## Table of ionisation energy and minimum direct gap for films with (11-20) faces

The table lists the ionisation energy and minimum direct gap of 14 films with (11-20) faces, calculated with LDA in CP2K. All structures had first been relaxed, using r2SCAN.

```
crystal,crystal structure,film,ionisation energy (eV),minimum direct gap (eV)
Mg2PCl(11-20),P-6m2,6.7 Å,5.081,1.45
RbSbF6(11-20),R-3,3.9 Å,9.764,5.44
Ga5Sb2As2P(11-20),R3m,6.2 Å,5.066,0.34
MgCdS2(11-20),P3m1,4.1 Å,6.584,2.84
Al2InBP4(11-20),P3m1,7.5 Å,5.439,1.36
Ga3In2SbAs4(11-20),R3m,6.3 Å,5.033,0.54
AlGa2As3(11-20),P3m1,8.0 Å,5.161,1.39
Pb5Se2S3(11-20),R-3m,4.2 Å,4.995,1.48
MgS2(11-20),R-3m,7.9 Å,5.257,1.16
Al3Ga2As5(11-20),R3m,4.0 Å,5.564,1.98
GaInAsN(11-20),R3m,7.2 Å,4.786,0.51
Si3C(11-20),P3m1,8.4 Å,4.845,0.50
GaAgO2(11-20),R-3m,9.0 Å,5.669,0.64
MgZn2Se3(11-20),P3m1,4.1 Å,6.056,2.49
```

The ionisation energy ranges from 4.786 eV for GaInAsN(11-20) to 9.764 eV for RbSbF6(11-20). A larger minimum direct gap tends to go with a higher ionisation energy. Pb5Se2S3(11-20) and GaAgO2(11-20) run against this: Pb5Se2S3(11-20) has the larger minimum direct gap (1.48 eV against 0.64 eV), yet its ionisation energy is lower (4.995 eV against 5.669 eV). The mean ionisation energy is 6.621 eV among the 3 crystals that contain antimony and 5.403 eV among the rest.